The table lists the calculated effective electron mass and mean nearest-neighbour distance of 11 crystals that contain selenium, obtained with LDA in SIESTA 5.4.2. The mean atomic mass follows directly from the composition and is not a result of the calculations.

```
crystal,structure,electron mass (mₑ),mean atomic mass (u),mean nearest-neighbour distance (Å)
Zn6Te5Se,P31m,0.091,92.4,2.546
NaLi7Se4,P-43m,0.383,32.3,2.572
Mg3Zn3TeSe3S2,P31m,0.135,58.1,2.420
Mg5TeSe2S2,Imm2,0.191,47.1,2.514
Ga2SeS,C2/m,0.131,62.6,2.367
Mg5SeS4,R3m,0.226,32.9,2.452
Zn5TeSe3S,Imm2,0.100,72.3,2.426
Ga4TeSeS2,P3m1,0.110,68.7,2.426
ZnGaInSe4,I-4,0.099,80.8,2.453
Zn5Se2S3,R3m,0.139,58.1,2.340
LiScCo4Se8,F-43m,0.453,65.7,2.379
```

Crystals with a higher mean atomic mass generally have a smaller effective electron mass. Although the mean atomic mass of LiScCo4Se8 is higher than that of Mg5TeSe2S2 (65.7 u against 47.1 u), its effective electron mass is larger (0.453 mₑ against 0.191 mₑ). The effective electron mass averages 0.113 mₑ among the 5 crystals that contain zinc and 0.249 mₑ among the rest. The effective electron mass ranges from 0.091 mₑ for Zn6Te5Se to 0.453 mₑ for LiScCo4Se8.